### Calculated formation energy, maximum atomic spin moment and mean nearest-neighbour distance for crystals of space group R3m

This table gives calculated formation energy, maximum atomic spin moment and mean nearest-neighbour distance of 13 crystals of space group R3m. The calculations were done with PBE in VASP.

| crystal | formation energy (eV/atom) | max. spin moment of an atom (μB) | mean nearest-neighbour distance (Å) |
|---|---|---|---|
| VCrCN | −0.4507 | 1.951 | 2.034 |
| LaFeO3 | −2.3584 | 3.617 | 2.035 |
| CrWCN | −0.0822 | 1.307 | 2.036 |
| Ni2PBr | −0.0514 | 0.403 | 2.207 |
| FeAgSO | −0.3582 | 2.354 | 2.246 |
| LaFeS3 | −1.0538 | 2.770 | 2.396 |
| LiFe3Co3Ge4 | −0.1903 | 1.896 | 2.421 |
| CrCuAsI | 0.1005 | 3.120 | 2.453 |
| Ti2TaCo8W | −0.1927 | 0.442 | 2.465 |
| Fe2Co3Ni2Pt | 0.0355 | 2.712 | 2.499 |
| CoNi2Pd | 0.0740 | 1.833 | 2.503 |
| Fe2CoNi | 0.0558 | 2.548 | 2.509 |
| Mn2FeCuSb2 | 0.0486 | 3.731 | 2.535 |

Mn2FeCuSb2 has the largest mean nearest-neighbour distance in the table (2.535 Å), and VCrCN has the smallest mean nearest-neighbour distance (2.034 Å). Mean nearest-neighbour distance and formation energy mostly change together, with larger mean nearest-neighbour distances going along with higher formation energies. LaFeS3 and CrWCN go against this. LaFeS3 has the larger mean nearest-neighbour distance (2.396 Å against 2.036 Å), yet its formation energy, −1.0538 eV/atom, is lower than that of CrWCN, −0.0822 eV/atom. The tendency likewise fails for Ti2TaCo8W and Ni2PBr. With 2.465 Å against 2.207 Å, Ti2TaCo8W has the larger mean nearest-neighbour distance, while its formation energy (−0.1927 eV/atom) is lower than that of Ni2PBr (−0.0514 eV/atom).